The table collects calculated mean nearest-neighbour distance and elastic constant C12 for 8 crystals that contain lanthanum. The method was SevenNet-0, and the program SevenNet.

```
crystal      structure  mean nearest-neighbour distance (Å)  C12 (GPa)
LaGaIn           P-6m2                                 2.95         63
LaCdCuPd         F-43m                                 3.02         68
La2Co3AuSi4      P-4m2                                 2.54         84
LaNbGe3       P6_3/mmc                                 2.70         85
KLaCd2O4        P4/mmm                                 2.35         88
LaFe2BiO6           R3                                 2.09         92
La2AlGaO6          R-3                                 2.04        130
LaTiSO2         P4/mmm                                 2.25        160
```

By and large, the elastic constant C12 falls as the mean nearest-neighbour distance rises in this table, so that a larger mean nearest-neighbour distance usually means a lower elastic constant C12. An exception is LaCdCuPd: its mean nearest-neighbour distance is larger than that of LaGaIn (3.02 Å against 2.95 Å), yet its elastic constant C12 is higher (68 GPa against 63 GPa). The mean nearest-neighbour distance ranges from 2.04 Å for La2AlGaO6 to 3.02 Å for LaCdCuPd.